Calculated density, maximum zone-centre phonon frequency without LO shift and Poisson's ratio of crystals of space group Pmm2

The table below lists the density, maximum zone-centre phonon frequency without LO shift and Poisson's ratio of 8 crystals of space group Pmm2, as calculated with MACE-MPA-0+D3(BJ) in MACE.

```
crystal      density (g/cm³)  max. phonon at Γ, no LO shift (cm⁻¹)  Poisson's ratio
W3MoTe8                  9.3                                   250            0.254
BaSn2PbO6                7.9                                   655            0.246
SrSn2PbO6                7.6                                   725            0.249
KLaHf2O6                 7.6                                   782            0.269
Al2In2Bi3P               6.3                                   375            0.370
WMo3S8                   5.6                                   484            0.257
MgSn3O4                  5.2                                   591            0.356
Al2Ga4Sb3P3              4.6                                   407            0.293
```

As a broad tendency, the crystals with a higher density are the ones with a lower Poisson's ratio, though not in every case. The comparison between Al2In2Bi3P and Al2Ga4Sb3P3 departs from this pattern, since Al2In2Bi3P has the higher density, 6.3 g/cm³ against 4.6 g/cm³, while its Poisson's ratio is higher, 0.370 against 0.293. Among all entries, Al2In2Bi3P shows the highest Poisson's ratio and BaSn2PbO6 the lowest Poisson's ratio, with values of 0.370 and 0.246 respectively.